**Lattice parameter a, minimum optical phonon frequency and maximum zone-centre phonon frequency without LO shift of crystals of the CdI2 type that contain oxygen from calculation**

The table below lists 6 crystals of the CdI2 type that contain oxygen together with their lattice parameter a, minimum optical phonon frequency and maximum zone-centre phonon frequency without LO shift, all of which were calculated with r2SCAN+D3(BJ) in the unnamed code.

| crystal | a (Å) | min. optical phonon at Γ (cm⁻¹) | max. phonon at Γ, no LO shift (cm⁻¹) |
|---|---|---|---|
| HfO2 | 3.228 | 281 | 568 |
| SnO2 | 3.187 | 419 | 520 |
| SiO2 | 2.668 | 568 | 864 |
| NiO2 | 2.773 | 533 | 683 |
| TaO2 | 3.028 | 327 | 598 |
| GeO2 | 2.860 | 431 | 621 |

On the whole, the maximum zone-centre phonon frequency without LO shift and the lattice parameter a move in opposite directions: where the maximum zone-centre phonon frequency without LO shift is higher, the lattice parameter a is mostly smaller, with some exceptions. HfO2 and SnO2 run against this tendency. HfO2 has the higher maximum zone-centre phonon frequency without LO shift (568 cm⁻¹ against 520 cm⁻¹), while its lattice parameter a of 3.228 Å is larger than the 3.187 Å of SnO2.